Mean nearest-neighbour distance, shear modulus and bulk modulus of crystals that contain chlorine

Here are 9 crystals that contain chlorine. For each I give the mean nearest-neighbour distance, shear modulus and bulk modulus as I calculated them at the PET-MAD-S 1.6+D3(BJ) level with UPET 0.3.1.

| crystal | structure | mean nearest-neighbour distance (Å) | shear modulus (GPa) | bulk modulus (GPa) |
|---|---|---|---|---|
| Rb2Ca2BrCl5 | Cmmm | 2.88 | 14 | 26.31 |
| NaAgCl2 | P4/mmm | 2.77 | 13 | 41.40 |
| Ca3MgCl8 | C2/m | 2.61 | 12 | 20.16 |
| Cd3Br2Cl4 | P-1 | 2.66 | 11 | 21.68 |
| CaCl2 | CdI2 type | 2.74 | 10 | 17.72 |
| HfTiCl8 | P2 | 2.31 | 8 | 13.28 |
| TiCdCl6 | C2 | 2.38 | 8 | 15.25 |
| I3ClF12 | Cm | 1.93 | 8 | 20.48 |
| Au2BrCl | I-4m2 | 2.34 | 3 | 19.86 |

Where the shear modulus is higher, the bulk modulus is mostly higher as well. CaCl2 and I3ClF12 don't fit the trend. Although CaCl2 has the higher shear modulus (10 GPa versus 8 GPa), its bulk modulus is lower: 17.72 GPa against 20.48 GPa. Of all the crystals here, NaAgCl2 has the highest bulk modulus, 41.40 GPa, and HfTiCl8 the lowest bulk modulus, 13.28 GPa.